Calculated density and volume per atom for 11 crystals with the zinc-blende structure are tabulated here. Method: BLYP+D4, program: VASP 6.6.1. Mean atomic mass comes from the formula alone, not from the calculations.

```
crystal	density (g/cm³)	mean atomic mass (u)	volume per atom (Å³)
AlHg	6.660	114	28.37
BP	3.046	21	11.39
ZnSe	5.188	72	23.10
GaP	4.145	50	20.17
HgTe	7.517	164	36.25
GaN	6.061	42	11.47
CdTe	5.637	120	35.35
HgS	7.178	116	26.91
CuI	5.796	95	27.28
CdS	4.671	72	25.68
BAs	5.234	43	13.60
```

HgTe has the highest density (7.517 g/cm³), BP the lowest (3.046 g/cm³). Where the density is higher, the mean atomic mass is higher in most cases. Not every pair follows this. For GaN the density is 6.061 g/cm³, for ZnSe it is 5.188 g/cm³, yet the mean atomic mass of GaN, at 42 u, is lower than the 72 u of ZnSe. Density equals mean atomic mass over volume per atom. ZnSe has heavier atoms than GaN, but they take up 23.10 Å³ against 11.47 Å³, and that is why ZnSe ends up less dense. Of the entries, 3 contain mercury. Their density averages 7.118 g/cm³, that of the others 4.972 g/cm³.